The table below lists electronic permittivities for 9 crystals of space group P3m1. These are calculated values, obtained with LDA using Quantum ESPRESSO. For the structures themselves, a relaxation with PBE was done first, and these calculations start from it. Keep in mind that the average atomic mass is simply worked out from the formula and involves no calculation of the crystal.

```
crystal    electronic relative permittivity  mean atomic mass (u)
YScGaN3                               9.914                    41
ScGaInN3                              9.985                    45
ScAl2InN4                             6.000                    34
AlGaInN3                              8.126                    42
LaYO3                                 4.649                    55
YScInN3                               9.567                    48
GaAlN2                                5.188                    31
ScAlN2                                5.940                    25
YScAlN3                               9.655                    34
```

At the top end of the electronic permittivity column sits ScGaInN3 with 9.985. At the bottom end sits LaYO3 with 4.649. The electronic permittivity does not say much about the mean atomic mass here. The two do not follow any clear pattern.